# Computed volume per atom and formation energy for a set of crystals of space group P4/nmm

With SevenNet, the volume per atom and formation energy were computed at the SevenNet-l3i5 level for 8 crystals of space group P4/nmm, which are collected in the following table. Unlike the other columns, the mean atomic mass is determined by the composition alone and does not come from the calculations.

```
crystal   volume per atom (Å³)  mean atomic mass (u)  formation energy (eV/atom)
SrZn2Ga2                20.935                  71.6                       -0.36
SrSbP                   29.181                  80.1                       -0.71
CaZn2Ga2                19.478                  62.1                       -0.35
Mg2TeSe                 23.815                  63.8                       -0.99
SrAu2As2                22.897                 126.3                       -0.50
MgHF                     9.586                  14.8                       -1.76
BaZn2Ga2                22.672                  81.5                       -0.36
LuTe2                   28.232                 143.4                       -1.03
```

In general, a larger volume per atom goes with a higher mean atomic mass in this table, although the relation does not hold for every pair. One deviation is found for SrSbP and SrAu2As2. The volume per atom is 29.181 Å³ for SrSbP and 22.897 Å³ for SrAu2As2, while the mean atomic mass is 80.1 u and 126.3 u, so the mean atomic mass of SrSbP is lower despite its larger volume per atom. When one element is exchanged for the next heavier member of its group, as in CaZn2Ga2 19.478 Å³, SrZn2Ga2 20.935 Å³, BaZn2Ga2 22.672 Å³, the volume per atom rises each time.